For 14 hydrogen interstitials I have computed the gap between filled and empty levels and maximum atomic spin moment with PBEsol, using VASP 6.6.1. The results are collected in the table below.

\begin{tabular}{lrrrr}
\hline
crystal & crystal structure & defect & gap between filled and empty levels (eV) & max. spin moment of an atom (μB) \\
\hline
Cr2O3 & R-3c & H interstitial, cell of 41 atoms & 0.26 & 2.92 \\
K2PtF6 & P-3m1 & H interstitial, cell of 28 atoms & 0.94 & 0.65 \\
Y2TaNbO8 & C2 & H interstitial, cell of 25 atoms & 0.14 & 0.59 \\
Na2Cu2TeO6 & C2/m & H interstitial, cell of 34 atoms & 0.00 & 0.53 \\
LiLa4AuO8 & Cmmm & H interstitial, cell of 29 atoms & 0.27 & 0.41 \\
SiO2 & P4\_12\_12 & H interstitial, cell of 25 atoms & 3.37 & 0.36 \\
MgH4C4O4 & C2 & H interstitial, cell of 27 atoms & 0.87 & 0.34 \\
TiSi3O8 & C2/m & H interstitial, cell of 37 atoms & 0.00 & 0.34 \\
BaTiO3 & P4mm & H interstitial, cell of 41 atoms & 0.08 & 0.29 \\
MgS & wurtzite & H interstitial, cell of 37 atoms & 1.20 & 0.27 \\
YAlO3 & R32 & H interstitial, cell of 41 atoms & 0.20 & 0.27 \\
SrSe & I4/mmm & H interstitial, +3\% biaxial strain in the (001) plane, cell of 33 atoms & 0.51 & 0.19 \\
Mg3B2O6 & Pnnm & H interstitial, cell of 45 atoms & 0.88 & 0.19 \\
LiSi2N3 & Cmc2\_1 & H interstitial, cell of 37 atoms & 0.71 & 0.06 \\
\hline
\end{tabular}

Of the crystals in the table, the H interstitial in Cr2O3 has the largest maximum atomic spin moment, 2.92 μB, and the H interstitial in LiSi2N3 the smallest, 0.06 μB. I can see no clear relation between maximum atomic spin moment and gap between filled and empty levels in this table.